## Computed volume per atom and density in crystals that contain silver

The table below lists the volume per atom and density of 10 crystals that contain silver. I calculated all values with r2SCAN in VASP 6.6.1.

| crystal | volume per atom (Å³) | density (g/cm³) |
|---|---|---|
| TlFeAg2S4 (I-4) | 23.28 | 5.4 |
| Al8CuAg3 (C222) | 16.64 | 5.0 |
| CsRbAgSbCl6 (F-43m) | 30.23 | 3.6 |
| CuAgHgGeS4 (I-4) | 21.42 | 5.6 |
| Ag4B3C (P-6m2) | 13.11 | 7.5 |
| CoAg (R-3m) | 14.37 | 9.6 |
| Cu3Ag2 (R-3m) | 14.02 | 9.6 |
| Ga2AgAuS4 (I-4) | 21.29 | 5.6 |
| InAg9Sn2 (P-6m2) | 19.31 | 9.5 |
| Al2CuAgTe4 (P1) | 29.17 | 5.2 |

As a rule, where the density is higher, the volume per atom is smaller. Among the exceptions I count CuAgHgGeS4 and Al8CuAg3. Here the crystal with the higher density, CuAgHgGeS4 (5.6 g/cm³ against 5.0 g/cm³), has the larger volume per atom (21.42 Å³ against 16.64 Å³).

I find CuAgHgGeS4 denser than Al8CuAg3, although CuAgHgGeS4 has the larger volume per atom. The explanation is the mean atomic mass, 72 u for CuAgHgGeS4 and 50 u for Al8CuAg3. With density being mass over volume per atom, nothing else is needed. Another pair that breaks the pattern is CoAg and Ag4B3C. Of the two, CoAg has the higher density (9.6 g/cm³ against 7.5 g/cm³), but its volume per atom of 14.37 Å³ is larger than the 13.11 Å³ found for Ag4B3C. In CoAg each atom has more room than in Ag4B3C, yet CoAg is denser. The heavier average atom accounts for this: 83 u against 59 u, and density is simply mean atomic mass over volume per atom.